### Formation energy, Young's modulus, mean nearest-neighbour distance and elastic constant C44 of crystals that contain oxygen from calculation

Below are 10 crystals that contain oxygen. Their formation energy, Young's modulus, mean nearest-neighbour distance and elastic constant C44 come from LDA calculations carried out in the unnamed plane-wave code.

```
crystal,structure,formation energy (eV/atom),Young's modulus (GPa),mean nearest-neighbour distance (Å),C44 (GPa)
CuSnO2,P4mm,-1.0131,40.1,1.980,1.76
Ag2GePbO4,P-3m1,-0.7897,69.2,2.068,11.13
BaLaTi2O6,Fm-3m,-3.5787,286.1,2.113,103.30
CaBiAsO6,P312,-1.8472,140.5,1.927,49.17
ScGaIn2O6,R3,-2.4183,200.9,2.010,72.54
BaLaZr2O6,Fm-3m,-3.5345,158.0,2.232,31.30
ScAl2GaO6,R3,-3.1990,286.5,1.882,104.35
MgSiO3,R-3,-3.1291,332.2,1.800,110.95
NaTaNbCuO6,R3,-2.5364,163.2,1.965,57.87
MgIn2O4,spinel,-2.1685,164.9,2.052,74.98
```

Comparing any two crystals, the one with the higher elastic constant C44 usually has the higher Young's modulus too. The tendency does not hold for CaBiAsO6 and BaLaZr2O6. Although CaBiAsO6 has the higher elastic constant C44, 49.17 GPa compared with 31.30 GPa, its Young's modulus of 140.5 GPa is lower than the 158.0 GPa of BaLaZr2O6. The highest elastic constant C44 belongs to MgSiO3, at 110.95 GPa. The lowest belongs to CuSnO2, at 1.76 GPa. These results say nothing about whether each crystal can be made. Several exist only as calculated structures.